# Maximum shift of a host atom and density of states near the Fermi level of point defects in crystals that contain scandium

Each row of the table is one of 13 point defects in crystals that contain scandium. The columns hold maximum shift of a host atom and density of states near the Fermi level. These were obtained from calculations with PBEsol in GPAW.

```
crystal       crystal structure                               defect  max. shift of a host atom (Å)  DOS within 0.4 eV of the Fermi level (states/eV per atom)
ScZn                  CsCl type  Zn-on-Sc antisite, cell of 32 atoms                           0.07                                                      0.823
ScTaGe2Te2                 P4mm  Te-on-Ge antisite, cell of 24 atoms                           0.17                                                      0.341
ScTaGa2Pt2               Pmc2_1  Ga-on-Sc antisite, cell of 24 atoms                           0.41                                                      0.592
YScTa2Ga4As4               C222         Ta vacancy, cell of 23 atoms                           0.18                                                      0.480
ScCu2IN2                  P-6m2          N vacancy, cell of 23 atoms                           0.48                                                      0.477
Sc2Ta2Al3                P6/mmm  Al-on-Sc antisite, cell of 28 atoms                           0.06                                                      0.547
ScTaC2                 P6_3/mmc  Ta-on-Sc antisite, cell of 32 atoms                           0.07                                                      0.292
MgScB4                     Pmmm  Sc-on-Mg antisite, cell of 24 atoms                           0.03                                                      0.235
Sc3In                Cu3Au type         In vacancy, cell of 31 atoms                           0.02                                                      1.573
ScTaH2                     Pmmm     C interstitial, cell of 33 atoms                           0.20                                                      0.345
ScNbSi4                  I4/mmm         Sc vacancy, cell of 23 atoms                           0.14                                                      0.493
ScHfSi                 P6_3/mmc         Hf vacancy, cell of 35 atoms                           0.34                                                      0.852
YSc3B8                   P6/mmm         Sc vacancy, cell of 23 atoms                           0.04                                                      0.279
```

For the N vacancy in ScCu2IN2, the maximum shift of a host atom is 0.48 Å. No other crystal in the table reaches this value. At the other end, the In vacancy in Sc3In has the smallest maximum shift of a host atom, 0.02 Å. Knowing the maximum shift of a host atom of a crystal in this table says little about its density of states near the Fermi level.